# Calculated formation energy, volume per atom, Debye temperature and elastic constant C44 of crystals that contain indium

The table lists formation energy, volume per atom, Debye temperature and elastic constant C44 for 10 crystals that contain indium, calculated with SevenNet-l3i5 in SevenNet 0.13.0.

```
crystal,structure,formation energy (eV/atom),volume per atom (Å³),elastic Debye temperature (K),C44 (GPa)
ZnGaInTe4,I-4,-0.3955,33.272,172.37,18.6
Al2GaInSe6,R3,-0.5741,22.909,171.07,7.9
InCuSn,P3m1,0.1127,22.405,101.39,7.6
Al2GaInS6,R3,-0.7473,19.151,352.19,21.5
In2O3,R-3c,-1.5626,13.274,406.52,54.6
ScInO3,R-3,-2.5282,12.612,495.13,66.0
Hf3InN4,Pm-3m,-1.1762,12.058,417.96,77.5
Ga3InCu4O8,P-3m1,-1.2513,12.051,414.84,28.7
MgIn2GeO6,R3,-1.8161,11.510,505.41,65.5
ZnIn2SiO6,R-3,-1.7455,10.839,476.06,52.4
```

A higher Debye temperature mostly goes with a higher elastic constant C44. Not every pair follows the rule. The Debye temperature of MgIn2GeO6 is higher than that of Hf3InN4, 505.41 K against 417.96 K, yet its elastic constant C44, 65.5 GPa, is lower than that of Hf3InN4, 77.5 GPa.